## Substitution energy and maximum gap near the Fermi level for a set of point defects in crystals that contain germanium

Here are the substitution energy and maximum gap near the Fermi level for 6 point defects in crystals that contain germanium. All values were calculated with LDA, using VASP.

| crystal | crystal structure | defect | substitution energy (eV) | max. gap near the Fermi level (eV) |
|---|---|---|---|---|
| Si3Ge | P3m1 | Ga-doped, cell of 36 atoms | 0.342 | 0.2 |
| Si7Ge | R3m | Ga-doped, +1% biaxial strain in the (0001) plane, cell of 32 atoms | 0.568 | 0.2 |
| SiGe | P3m1 | B-doped, cell of 36 atoms | 0.688 | 0.4 |
| SrLi2GeS4 | I-42m | Ga-doped, +0.8% biaxial strain in the (001) plane, cell of 32 atoms | 0.745 | 2.0 |
| GeSn3O8 | Immm | Ga-doped, cell of 24 atoms | 1.538 | 1.4 |
| Si2GeO6 | C2 | Ga-doped, cell of 36 atoms | 2.230 | 4.6 |

On the whole, the maximum gap near the Fermi level tends to be larger where the substitution energy is higher. Compare Ga-doped GeSn3O8 and Ga-doped SrLi2GeS4: the substitution energy is higher for Ga-doped GeSn3O8 (1.538 eV, against 0.745 eV), but the maximum gap near the Fermi level is smaller (1.4 eV, against 2.0 eV). These are neutral defects, and the energies count atoms as exchanged with the pure elements.